Here are 10 zirconium-doped crystals, and for each one we've got the substitution energy and change in volume per atom, computed with SevenNet-0 using SevenNet.

| crystal | crystal structure | defect | substitution energy (eV) | change in volume (%) |
|---|---|---|---|---|
| TiAlO3 | R-3 | Zr-doped, cell of 40 atoms | 0.05 | 1.74 |
| TiSiO4 | C2 | Zr-doped, cell of 36 atoms | -0.04 | 1.48 |
| Ti2NbSi2 | P4/mbm | Zr-doped, cell of 30 atoms | 0.19 | 1.35 |
| WMo2 | CdI2 type | Zr-doped, cell of 27 atoms | 0.10 | 1.31 |
| TaNbCN | Amm2 | Zr-doped, cell of 24 atoms | -1.29 | 0.99 |
| NbWCN | Pmm2 | Zr-doped, −4.5% biaxial strain in the (010) plane, cell of 32 atoms | -1.75 | 0.98 |
| Hf4WC5 | R-3m | Zr-doped, cell of 30 atoms | 0.17 | 0.72 |
| Hf3GeO8 | P-43m | Zr-doped, cell of 24 atoms | 0.62 | 0.62 |
| Hf3InN4 | Pm-3m | Zr-doped, cell of 64 atoms | 0.04 | 0.19 |
| LiPb2BiO6 | R3 | Zr-doped, cell of 30 atoms | -7.07 | -0.46 |

If you try to line up substitution energy against change in volume per atom here, no pattern really shows up. Zr-doped Hf3GeO8 has the highest substitution energy here, 0.62 eV. At the other end is Zr-doped LiPb2BiO6, with -7.07 eV.

A note on the defects: they are neutral, and the energies assume atoms are exchanged with the pure elements.